**On the volume per atom and density of crystals of three elements**

For 12 crystals of three elements, the table gives the volume per atom and density as calculated with LAK in VASP 6.6.1. Only the mean atomic mass comes from the formula. It is not an outcome of the calculations.

```
crystal      structure  mean atomic mass (u)  volume per atom (Å³)  density (g/cm³)
GaAlSb2            R3m                  85.1                 30.76             4.59
Si2Ge3Sn          Imm2                  65.5                 24.61             4.42
SiPbP2           I-42d                  74.3                 23.95             5.15
GaAlP2          Pmn2_1                  39.7                 20.91             3.15
TiPtSn    half-Heusler                 120.6                 20.41             9.81
HfTaSi2           R-3m                 103.9                 18.26             9.45
TiNbSi2           Cmmm                  49.2                 15.62             5.23
TaAlNi2        Heusler                  81.3                 13.55             9.97
TaWC              P3m1                 125.6                 13.35            15.62
V2WO8             Cmm2                  37.6                 13.14             4.75
Ta4NbN5           Amm2                  88.7                 11.13            13.22
BC2N              Pmm2                  12.2                  5.96             3.40
```

No crystal here exceeds TaWC in density, and none falls below GaAlP2. Crystals with a higher density tend to have a higher mean atomic mass as well, though not without exception. TiNbSi2 and GaAlSb2 depart from this pattern. The density is higher for TiNbSi2 (5.23 g/cm³) than for GaAlSb2 (4.59 g/cm³), yet the mean atomic mass of TiNbSi2, at 49.2 u, is lower than the 85.1 u found for GaAlSb2. The lower density of GaAlSb2 despite its heavier atoms follows from its volume per atom, 30.76 Å³, compared with 15.62 Å³ for TiNbSi2. Likewise, TaAlNi2 has the higher density when compared with HfTaSi2 (9.97 g/cm³ against 9.45 g/cm³), but the mean atomic mass of TaAlNi2, 81.3 u, is lower than that of HfTaSi2, 103.9 u. Since density is mean atomic mass over volume per atom, HfTaSi2 can fall below TaAlNi2 in density despite its heavier atoms. Its atoms occupy more room, at 18.26 Å³ compared with 13.55 Å³.